Calculated maximum atomic spin moment and band gap on the k-point mesh of crystals that contain antimony

Calculations with r2SCAN, carried out in VASP, give the maximum atomic spin moment and band gap on the k-point mesh of the 12 crystals that contain antimony listed below. Before these calculations, all structures were relaxed with PBE+U. Zero stands for any gap under 0.1 eV.

| crystal | max. spin moment of an atom (μB) | gap on the k-point mesh (eV) |
|---|---|---|
| NiSb2F12 (I-42d) | 1.81 | 2.8 |
| TaVSb2O8 (P-1) | 0.00 | 1.5 |
| Na3Mn2SbO6 (C2/m) | 4.52 | 1.1 |
| Co2Sb2O7 (Fd-3m) | 2.73 | 0.7 |
| Cs2Co2Sb2O7 (C2/m) | 2.87 | 0.5 |
| KMn4SbO7 (Cmc2_1) | 4.42 | 0.4 |
| MnCoSb2O6 (C2/c) | 2.99 | 0.3 |
| Li6Mn5SbO12 (C2/m) | 4.47 | 0.1 |
| V2SbO5 (I4_1/amd) | 1.95 | 0.0 |
| ZnCoSbO4 (P4_322) | 2.59 | 0.0 |
| Mn5SbO8 (R-3m) | 4.46 | 0.0 |
| CrSb6P2O16 (C2) | 2.76 | 0.0 |

Here, maximum atomic spin moment and band gap on the k-point mesh vary without any clear connection between them. With 4.52 μB, Na3Mn2SbO6 shows the largest maximum atomic spin moment of the set, whereas TaVSb2O8, at 0.00 μB, shows the smallest maximum atomic spin moment.

Whether all of these crystals can actually be made is not shown by calculations of this kind, and some of them exist only on paper.